**Minimum direct gaps in crystals of space group R3m**

We use FLEUR MaX-R8.1 to calculate, with WC, the minimum direct gaps of 8 crystals of space group R3m. The table collects the results. The calculations start from crystal structures that PBE has already relaxed. The column of mean atomic mass needs no calculation. We read it off the formula.

```
crystal,minimum direct gap (eV),mean atomic mass (u)
In2O3,0.706,55.53
Zr2Co2SbP,1.037,75.51
GaBSbAs,0.640,69.30
AlInP2,1.317,50.94
Y2Sc2InN5,1.184,45.26
Zn2TeSe,0.353,84.33
BaTiO3,3.018,46.64
GaAlAs2,0.561,61.64
```

- Where the minimum direct gap is larger, the mean atomic mass tends to be lower.
- Zr2Co2SbP and GaAlAs2 break the tendency. The minimum direct gap is larger for Zr2Co2SbP (1.037 eV, against 0.561 eV), while the mean atomic mass is higher for Zr2Co2SbP (75.51 u, against 61.64 u).
- The minimum direct gap ranges from 0.353 eV for Zn2TeSe to 3.018 eV for BaTiO3.